Maximum atomic spin moments for a set of crystals that contain cobalt

The table below lists the calculated maximum atomic spin moments of 13 crystals that contain cobalt, obtained with PBEsol in VASP. Structural relaxation was not part of these runs: it had been done before with PBE. Keep in mind that the mean atomic mass follows from the formula alone. Keep in mind that some of these crystals exist only on paper, and calculations like these do not tell us whether all of them can be made.

| crystal | max. spin moment of an atom (μB) | mean atomic mass (u) |
|---|---|---|
| Co2CuO4 (spinel) | 0.29 | 35 |
| TaCo2 (cubic Laves) | 0.37 | 100 |
| HfCoNiSi2 (I-4m2) | 0.46 | 70 |
| CoAgSnSb (Pmn2_1) | 0.59 | 102 |
| Co3Ag3Au2Sn4 (P2/m) | 0.90 | 114 |
| Co7Sn4 (P-6m2) | 1.21 | 81 |
| CoNiCuRh (C2) | 1.87 | 71 |
| SrCoSO2 (P4/mmm) | 1.92 | 42 |
| SrCoSeO2 (P4/mmm) | 1.97 | 52 |
| CoSnO3 (R-3) | 2.59 | 45 |
| FeCoNiPt (P4/mmm) | 2.86 | 92 |
| Mn2GaTlCo4 (R-3m) | 2.88 | 77 |
| MnFeCo2Ni2Pt2 (P4/mmm) | 3.27 | 92 |

Comparing maximum atomic spin moment with mean atomic mass row by row, no consistent pattern appears. Of all entries, MnFeCo2Ni2Pt2 shows the largest maximum atomic spin moment (3.27 μB), while Co2CuO4 shows the smallest (0.29 μB).